For 15 crystals of space group P3m1, the density, mean nearest-neighbour distance and density of states near the Fermi level were calculated with rev-vdW-DF2 in Quantum ESPRESSO 7.5 and collected in the table below. Mean atomic masses were taken from the composition given by each formula and were not part of the calculated results.

| crystal | mean atomic mass (u) | density (g/cm³) | mean nearest-neighbour distance (Å) | DOS within 0.2 eV of the Fermi level (states/eV per atom) |
|---|---|---|---|---|
| ReWTe3Se | 138.6 | 9.394 | 2.67 | 0.6 |
| InGe2BiTe5 | 123.0 | 6.782 | 2.98 | 0.3 |
| HgGeSe | 117.4 | 7.550 | 2.78 | 0.1 |
| GePb5C4 | 115.7 | 9.025 | 2.36 | 0.2 |
| InGe2SbTe5 | 113.3 | 6.321 | 2.93 | 0.3 |
| PdTeSe | 104.3 | 7.778 | 2.63 | 0.5 |
| TaWTeS3 | 98.1 | 8.000 | 2.50 | 0.5 |
| TiSnTe2Se2 | 96.6 | 5.928 | 2.77 | 0.5 |
| ZrWSnSe6 | 96.4 | 6.685 | 2.65 | 0.2 |
| Si3Sn2Pb2C3 | 77.2 | 6.827 | 2.17 | 0.3 |
| Cu2SnPbS5 | 68.1 | 5.812 | 2.53 | 0.7 |
| Ge3Sn2C3 | 61.4 | 6.262 | 2.06 | 0.3 |
| HfSi3Ge2C2 | 54.0 | 5.935 | 2.17 | 0.3 |
| ZrCuGe2O5 | 42.2 | 4.712 | 2.02 | 0.2 |
| Si3GeSnC3 | 39.0 | 4.540 | 2.01 | 0.2 |

Of the crystals listed, ReWTe3Se had the highest density, 9.394 g/cm³, and Si3GeSnC3 had the lowest density, 4.540 g/cm³. The crystals with the higher mean atomic mass generally also had the higher density. The tendency did not hold for InGe2BiTe5 and TaWTeS3. With a higher mean atomic mass (123.0 u against 98.1 u), InGe2BiTe5 nevertheless had the lower density of the two (6.782 g/cm³ against 8.000 g/cm³). The lower density of InGe2BiTe5 compared with TaWTeS3 came from the larger volume per atom of InGe2BiTe5, 30.12 Å³ against 20.36 Å³. This outweighed its heavier atoms. Taken separately, the 3 crystals that contain tungsten averaged 8.026 g/cm³ in density, while the others averaged 6.456 g/cm³. Although the mean atomic mass of TaWTeS3 (98.1 u) was close to that of TiSnTe2Se2 (96.6 u), the density differed markedly between them, 8.000 g/cm³ against 5.928 g/cm³. Some of these crystals exist only on paper, and calculations of this kind did not show whether all of them can be made.